## Volume per atom and density of crystals that contain molybdenum

For 12 crystals that contain molybdenum, we calculated the volume per atom and density with PET-MAD-S 1.6, using UPET, and collect the results here. The mean atomic mass is not a calculated result but follows from the formula.

| crystal | structure | mean atomic mass (u) | volume per atom (Å³) | density (g/cm³) |
|---|---|---|---|---|
| Nb4WMo3 | I4/mmm | 105 | 16.910 | 10.35 |
| ReMoTe2S2 | Imm2 | 100 | 21.859 | 7.62 |
| MoAs | Pnma | 85 | 16.361 | 8.67 |
| TiMoGe2 | P4mm | 72 | 15.541 | 7.72 |
| WMoPb2O8 | I-4 | 69 | 14.942 | 7.61 |
| WMo3N4 | Imm2 | 66 | 10.089 | 10.86 |
| WMo3N4 | Fmm2 | 66 | 10.093 | 10.85 |
| ZrMoN2 | P-3m1 | 54 | 11.263 | 7.93 |
| TiMoSi3Ge | C2 | 50 | 13.916 | 5.98 |
| Sr2WMoO8 | I-4 | 49 | 14.617 | 5.52 |
| MoH | P4_2/mmc | 48 | 9.313 | 8.64 |
| NbMoSi3C5 | Cm | 33 | 11.607 | 4.77 |

Of all entries, ReMoTe2S2 has the largest volume per atom, at 21.859 Å³, and MoH the smallest, at 9.313 Å³. As the volume per atom rises, the mean atomic mass mostly rises too, though not in every case.

Despite a volume per atom of 14.617 Å³, larger than the 10.089 Å³ of WMo3N4 (Imm2), Sr2WMoO8 has a mean atomic mass of 49 u, which is lower than the 66 u of WMo3N4 (Imm2). The 3 crystals that contain nitrogen have a mean volume per atom of 10.482 Å³, the others 15.007 Å³.